### Elastic constant C12, elastic constant C44, minimum optical phonon frequency and elastic constant C33 across a set of crystals of space group P-3m1

The table below lists the elastic constant C12, elastic constant C44, minimum optical phonon frequency and elastic constant C33 of 16 crystals of space group P-3m1. All values were calculated with PET-MAD-S 1.6 in UPET.

| crystal | C12 (GPa) | C44 (GPa) | min. optical phonon at Γ (cm⁻¹) | C33 (GPa) |
|---|---|---|---|---|
| GaTlAg2O4 | 84 | 7.38 | 20.7 | 341.60 |
| Lu2ScTl9 | 43 | 9.42 | 27.4 | 76.27 |
| Rb4TaGaF12 | 18 | 10.57 | 47.2 | 23.02 |
| SrSn2Sb2 | 53 | 14.95 | 47.7 | 55.00 |
| AlGaAg2O4 | 88 | 15.37 | 38.7 | 437.95 |
| As3Se2S | 52 | 31.18 | 67.8 | 77.79 |
| BaCa2F6 | 59 | 36.83 | 78.0 | 124.26 |
| Ca2PbF6 | 57 | 38.80 | 69.5 | 126.92 |
| SrCa2F6 | 54 | 44.43 | 94.4 | 130.96 |
| Ge2SnS3 | 27 | 52.23 | -120.3 | 85.25 |
| AlCu2Ru | 149 | 60.01 | 94.2 | 287.12 |
| NaLiV2O4 | 128 | 87.41 | 98.6 | 301.84 |
| V3WAs4 | 93 | 168.75 | 91.8 | 331.95 |
| Zr2HfN3 | 111 | 170.36 | 74.2 | 338.65 |
| ZrW2C3 | 192 | 203.69 | 104.0 | 441.27 |
| Ti3WN4 | 118 | 211.42 | 124.1 | 571.34 |

Looking at the elastic constant C12, the two ends of the range are ZrW2C3 with 192 GPa and Rb4TaGaF12 with 18 GPa. The elastic constant C12 and the elastic constant C33 seem to follow each other: in most cases, a crystal with a higher elastic constant C12 also has a higher elastic constant C33. AlCu2Ru departs from this tendency: its elastic constant C12 is higher than that of AlGaAg2O4 (149 GPa against 88 GPa), yet its elastic constant C33 is lower (287.12 GPa against 437.95 GPa). Another case that does not fit is the comparison of SrSn2Sb2 with Ge2SnS3. Here SrSn2Sb2 reaches a higher elastic constant C12 of 53 GPa, compared with 27 GPa for Ge2SnS3, and yet its elastic constant C33 of 55.00 GPa is lower than the 85.25 GPa of Ge2SnS3. A mean elastic constant C12 of 134 GPa is found for the 3 crystals that contain tungsten, while the other crystals have a mean of 71 GPa.

It is worth explaining the negative values in the phonon table. They are imaginary frequencies, and an imaginary frequency indicates that the structure is unstable in its current form.